# Table of gap between filled and empty levels and maximum atomic spin moment for silver-doped crystals that contain oxygen

For 10 silver-doped crystals that contain oxygen, the gap between filled and empty levels and maximum atomic spin moment were calculated with r2SCAN in VASP and are given in the table.

| crystal | crystal structure | defect | gap between filled and empty levels (eV) | max. spin moment of an atom (μB) |
|---|---|---|---|---|
| ZnSnO3 | R3c | Ag-doped, cell of 40 atoms | 0.0 | 0.417 |
| CdSnO3 | R32 | Ag-doped, cell of 30 atoms | 0.0 | 0.400 |
| ZnAl2O4 | spinel | Ag-doped, cell of 56 atoms | 0.0 | 0.411 |
| Mg2Zn3O5 | R-3m | Ag-doped, cell of 40 atoms | 0.0 | 0.363 |
| ZnO | wurtzite | Ag-doped, cell of 36 atoms | 0.0 | 0.266 |
| ZnWO4 | P2/c | Ag-doped, cell of 24 atoms | 0.1 | 0.493 |
| MgZnO2 | Pmc2_1 | Ag-doped, cell of 32 atoms | 0.2 | 0.336 |
| ZrO2 | P4_2/nmc | Ag-doped, cell of 24 atoms | 0.4 | 0.282 |
| Cd2SnO4 | Pbam | Ag-doped, cell of 28 atoms | 0.5 | 0.408 |
| TiO2 | I4_1/amd | Ag-doped, cell of 30 atoms | 0.6 | 0.336 |

In this table, gap between filled and empty levels and maximum atomic spin moment show no clear relation. For the 6 crystals that contain zinc, the mean gap between filled and empty levels is 0.1 eV, against 0.4 eV for the others.